## Calculated band gap and shear modulus for crystals that contain tin

For 6 crystals that contain tin, band gap and shear modulus were computed using BEEF-vdW in VASP, and the results are collected below.

| crystal | band gap (eV) | shear modulus (GPa) |
|---|---|---|
| SnO2 (I-42d) | 2.21 | 5 |
| MgSnPbTe3 (P3m1) | 0.27 | 21 |
| MgSn3C4N8 (R-3m) | 1.00 | 24 |
| MgSnPbS3 (P3m1) | 0.44 | 30 |
| FeSn (CsCl type) | 0.00 | 42 |
| Fe2CoSn (F-43m) | 0.00 | 59 |

The shear modulus ranges from 5 GPa for SnO2 to 59 GPa for Fe2CoSn. A higher shear modulus tends to come with a smaller band gap in this set. Not every pair fits. MgSn3C4N8 has 24 GPa for the shear modulus and MgSnPbTe3 has 21 GPa, but the band gap of MgSn3C4N8 (1.00 eV) is larger than that of MgSnPbTe3 (0.27 eV).